### The maximum zone-centre phonon frequencies without LO shift of crystals of space group C2/m

I ran MEAM calculations in LAMMPS 22 Jul 2025 for 10 crystals of space group C2/m, and the table below gives the maximum zone-centre phonon frequencies without LO shift that came out of them. Unlike the other columns, the mean atomic mass was not calculated but simply taken from the formula.

| crystal | mean atomic mass (u) | max. phonon at Γ, no LO shift (cm⁻¹) |
|---|---|---|
| Fe4Ni | 56 | 276.7 |
| Fe2Co2Ni | 58 | 436.5 |
| MnFe2CoNi8 | 58 | 307.2 |
| FeCo3 | 58 | 315.9 |
| Co7Cu | 60 | 259.4 |
| Co2Cu | 60 | 252.6 |
| Ni2Cu5 | 62 | 252.4 |
| Ni4Pd | 68 | 269.4 |
| Ni6Pt | 78 | 270.1 |
| Cu6Pt | 82 | 210.0 |

The maximum zone-centre phonon frequency without LO shift and the mean atomic mass broadly run against each other here, so that a higher maximum zone-centre phonon frequency without LO shift usually comes with a lower mean atomic mass. An example that does not follow the pattern is Ni6Pt, whose maximum zone-centre phonon frequency without LO shift of 270.1 cm⁻¹ exceeds the 252.6 cm⁻¹ of Co2Cu, while the mean atomic mass of Ni6Pt (78 u) is higher than that of Co2Cu (60 u). The 4 crystals that contain iron have a mean maximum zone-centre phonon frequency without LO shift of 334.1 cm⁻¹, while the others average 252.3 cm⁻¹.